### Computed formation energy, density and mean nearest-neighbour distance for crystals of three elements

We calculated the formation energy, density and mean nearest-neighbour distance of 6 crystals of three elements with PET-OMAD-S in UPET. The results are collected in the table.

```
crystal           formation energy (eV/atom)  density (g/cm³)  mean nearest-neighbour distance (Å)
LiAlSe2 (I-42d)                      -1.0544             3.48                                 2.43
ZnCdTe2 (I4/mcm)                      0.0472             7.27                                 2.93
Nb3V2N5 (Amm2)                       -1.3179             7.64                                 2.13
Mg4CdSe5 (I-4m2)                     -1.0822             3.78                                 2.58
Hg4Te3Se (P-43m)                     -0.1444             7.91                                 2.74
Ag2PdSn (P3m1)                       -0.0380            10.17                                 2.76
```

In this set, Nb3V2N5 has the lowest formation energy, -1.3179 eV/atom, and ZnCdTe2 the highest, 0.0472 eV/atom. The mean nearest-neighbour distance and the formation energy tend to rise together: a larger mean nearest-neighbour distance usually comes with a higher formation energy. Mg4CdSe5 does not follow this tendency: its mean nearest-neighbour distance is larger than that of LiAlSe2 (2.58 Å compared with 2.43 Å), yet its formation energy is lower (-1.0822 eV/atom compared with -1.0544 eV/atom).